The data set covers 12 crystals of space group C2 that contain oxygen. Their effective electron mass, band gap, effective hole mass and formation energy are computed values, from PBE calculations run in GPAW.

\begin{tabular}{lrrrr}
\hline
crystal & electron mass (mₑ) & band gap (eV) & hole mass (mₑ) & formation energy (eV/atom) \\
\hline
MgZn3Cd2O6 & 0.13 & 0.6 & 0.412 & -1.4520 \\
Mg2Zn3CdO6 & 0.21 & 1.1 & 0.662 & -1.7306 \\
YInGe2O7 & 0.35 & 2.8 & 1.507 & -2.0903 \\
ScInGe2O7 & 0.36 & 2.7 & 1.562 & -2.0477 \\
ZnCdP2O7 & 0.42 & 3.2 & 1.647 & -1.8628 \\
CdSi2SnO7 & 0.35 & 2.6 & 1.864 & -2.1063 \\
Mg3ZnGe4O12 & 0.33 & 2.3 & 2.075 & -1.9565 \\
Si3CO8 & 0.53 & 5.8 & 2.232 & -2.1916 \\
YInSi2O7 & 0.48 & 3.5 & 2.568 & -2.6822 \\
LuInSi2O7 & 0.45 & 3.4 & 2.779 & -2.6530 \\
Ge2CO6 & 0.54 & 3.4 & 3.686 & -1.3260 \\
SiSn2CO8 & 0.57 & 2.4 & 6.016 & -1.5756 \\
\hline
\end{tabular}

- Crystals with a larger band gap generally also have a larger effective electron mass, although the pattern is not without exceptions.
- The trend does not hold for ZnCdP2O7 and SiSn2CO8. Although ZnCdP2O7 has the larger band gap of the two (3.2 eV versus 2.4 eV), its effective electron mass of 0.42 mₑ is smaller than that of SiSn2CO8 (0.57 mₑ).
- The 3 crystals that contain magnesium have a mean band gap of 1.3 eV. For the remaining entries the mean is 3.3 eV.